**Crystals of the WC type: calculated degree of spin polarisation near the Fermi level, maximum atomic spin moment, Fermi velocity and lattice parameter c**

Using optB86b-vdW in VASP, we calculated the degree of spin polarisation near the Fermi level, maximum atomic spin moment, Fermi velocity and lattice parameter c of 6 crystals of the WC type, which the table below summarizes.

| crystal | degree of spin polarisation (%) | max. spin moment of an atom (μB) | mean Fermi velocity (×10⁵ m/s) | c (Å) |
|---|---|---|---|---|
| ZnCo | 62.21 | 1.308 | 2.517 | 4.1259 |
| CdCo | 75.27 | 1.525 | 2.305 | 4.4492 |
| CoPt | 64.30 | 1.879 | 3.601 | 4.2305 |
| CoCu | 67.51 | 1.591 | 3.033 | 4.2034 |
| MgCo | 64.08 | 1.297 | 2.385 | 4.2321 |
| CoAg | 73.30 | 1.754 | 3.035 | 4.5206 |

Of the crystals in the table, CoAg has the largest lattice parameter c (4.5206 Å) and ZnCo the smallest lattice parameter c (4.1259 Å). Where the degree of spin polarisation near the Fermi level is higher, the lattice parameter c is usually larger too. Compared with MgCo, CoCu has a higher degree of spin polarisation near the Fermi level (67.51 % against 64.08 %) but a smaller lattice parameter c (4.2034 Å against 4.2321 Å), contrary to the trend.